### Elastic constant C13, elastic constant C12 and density across crystals that contain silicon, as calculated

The table below lists the elastic constant C13, elastic constant C12 and density of 12 crystals that contain silicon, all calculated with PET-OMat-S in UPET.

| crystal | C13 (GPa) | C12 (GPa) | density (g/cm³) |
|---|---|---|---|
| AlCuSiSe4 (I-4) | 30.0 | 28 | 4.43 |
| SrZn2Si2 (P-3m1) | 40.4 | 33 | 4.10 |
| TaSi7C8 (R3m) | 76.5 | 96 | 4.49 |
| LaNi2SiSn (I4mm) | 84.0 | 66 | 7.18 |
| NbSi2 (I4/mmm) | 85.6 | 154 | 5.55 |
| ZrFePdSi2 (I-4m2) | 116.1 | 131 | 6.94 |
| Si4GeC5 (I-4m2) | 116.1 | 19 | 3.77 |
| Ni2Pt2SiGe (P4mm) | 148.6 | 175 | 12.56 |
| CoRu3Si8 (R-3m) | 152.7 | 133 | 5.54 |
| VRuSi (P-62m) | 163.6 | 149 | 7.29 |
| Ir4Si3Ge (R3) | 172.8 | 177 | 13.76 |
| NiIrSi (P-62m) | 198.6 | 199 | 12.46 |

Si4GeC5 has the lowest elastic constant C12 in the set, 19 GPa, while that of NiIrSi is the highest, at 199 GPa. In most rows, elastic constant C12 and density move together: a higher elastic constant C12 usually comes with a higher density. CoRu3Si8 and LaNi2SiSn do not fit the pattern. The elastic constant C12 of CoRu3Si8, 133 GPa, is higher than that of LaNi2SiSn, 66 GPa, but its density is lower: 5.54 g/cm³ versus 7.18 g/cm³.